Calculated distance to the site's neighbours and change in volume per atom of point defects in crystals that contain selenium

For 16 point defects in crystals that contain selenium, the distance to the site's neighbours and change in volume per atom below were calculated with r2SCAN+D3(BJ) in the unnamed plane-wave code.

```
crystal      crystal structure                      defect  mean distance to neighbours (Å)  change in volume (%)
Hf2TeSe2S                 P3m1                     5.56% I                           2.9472                  0.69
HfSnSe2S2                 P3m1  Sb-doped, cell of 24 atoms                           2.8823                  0.07
MoSe2                 P6_3/mmc                    12.5% Ca                           2.7068                  3.84
Cu2ZnSnSe4                 I-4  Ge-doped, cell of 32 atoms                           2.6952                  3.67
GaInCuAgSe4                I-4  Tl-doped, cell of 32 atoms                           2.6883                  0.56
NbW2MoSe8                 P3m1  Sb-doped, cell of 48 atoms                           2.6615                  2.11
PtSe2                CdI2 type                    16.7% Mg                           2.6490                 −1.66
TiSe2                CdI2 type  Hf-doped, cell of 27 atoms                           2.6291                  1.85
InSe                       R3m                    12.5% Ir                           2.6141                 −8.20
SnSe2                CdI2 type   P-doped, cell of 27 atoms                           2.5647                 −1.98
Pt3SnSe6S2                P3m1                    4.17% Cl                           2.5597                  0.39
In3Se4                    R-3m   S-doped, cell of 28 atoms                           2.5441                 −0.71
GaSe                     P-6m2  Au-doped, cell of 32 atoms                           2.4920                 −0.53
PtTeSe                    P3m1                       25% P                           2.4520                 −3.15
NbSe2                 P6_3/mmc   S-doped, cell of 24 atoms                           2.4459                 −0.66
TiPt3Se7S                   Pm   P-doped, cell of 24 atoms                           2.3605                 −4.15
```

As a tendency, the change in volume per atom is larger where the distance to the site's neighbours is larger. InSe with 12.5% Ir breaks this tendency: its distance to the site's neighbours is larger than that of S-doped NbSe2 (2.6141 Å against 2.4459 Å), yet its change in volume per atom is smaller (−8.20 % against −0.66 %). At 2.9472 Å, the distance to the site's neighbours of Hf2TeSe2S with 5.56% I is the largest. At 2.3605 Å, that of P-doped TiPt3Se7S is the smallest. The mean distance to the site's neighbours is 2.5053 Å among the 4 crystals that contain platinum and 2.6559 Å among the rest. Hf-doped TiSe2 and InSe with 12.5% Ir have nearly the same distance to the site's neighbours (2.6291 Å and 2.6141 Å), but their change in volume per atom differs clearly: 1.85 % against −8.20 %.